Point defects in crystals that contain oxygen and their gap between filled and empty levels and maximum atomic spin moment

The table below lists gap between filled and empty levels and maximum atomic spin moment for 14 point defects in crystals that contain oxygen. All values were calculated with r2SCAN in VASP 6.6.1. The crystal structures had been relaxed beforehand with PBEsol, a different method from the one used here.

| crystal | crystal structure | defect | gap between filled and empty levels (eV) | max. spin moment of an atom (μB) |
|---|---|---|---|---|
| SiO2 | P3_221 | 16.7% N | 1.566 | 0.6 |
| SiGe3O8 | C2 | 12.5% Cl | 1.132 | 0.3 |
| Ca2GeO4 | P2_1/c | Cl-doped, cell of 28 atoms | 0.990 | 0.3 |
| HfSiO4 | I4_1/amd | Re-doped, cell of 48 atoms | 0.898 | 0.8 |
| RbAgO | I4/mmm | Co-doped, cell of 36 atoms | 0.647 | 1.9 |
| YNbO4 | P2/c | Y vacancy, cell of 23 atoms | 0.252 | 0.5 |
| Ta2O5 | Pbam | Ta interstitial, cell of 29 atoms | 0.224 | 0.6 |
| LuNbSi2O8 | I-4m2 | B-doped, cell of 36 atoms | 0.163 | 0.2 |
| KClO3 | R3m | Ba-doped, cell of 35 atoms | 0.000 | 0.1 |
| Li2NbSbO6 | R-3 | Li vacancy, cell of 39 atoms | 0.000 | 0.1 |
| WMoO6 | P4cc | V-doped, cell of 32 atoms | 0.000 | 0.2 |
| SrTiO3 | cubic perovskite | Ti vacancy, cell of 34 atoms | 0.000 | 0.3 |
| GeSn3O8 | P2 | In-doped, cell of 24 atoms | 0.000 | 0.2 |
| ScAlGa2O6 | R3 | Cd-doped, cell of 40 atoms | 0.000 | 0.1 |

The 4 crystals that contain silicon have a mean gap between filled and empty levels of 0.940 eV. The others average 0.211 eV. Crystals with a larger gap between filled and empty levels mostly have a larger maximum atomic spin moment as well. It is a tendency, not a strict rule. SiGe3O8 with 12.5% Cl and the Ta interstitial in Ta2O5 go against this. SiGe3O8 with 12.5% Cl has the larger gap between filled and empty levels, 1.132 eV against 0.224 eV. Yet its maximum atomic spin moment is smaller, 0.3 μB against 0.6 μB.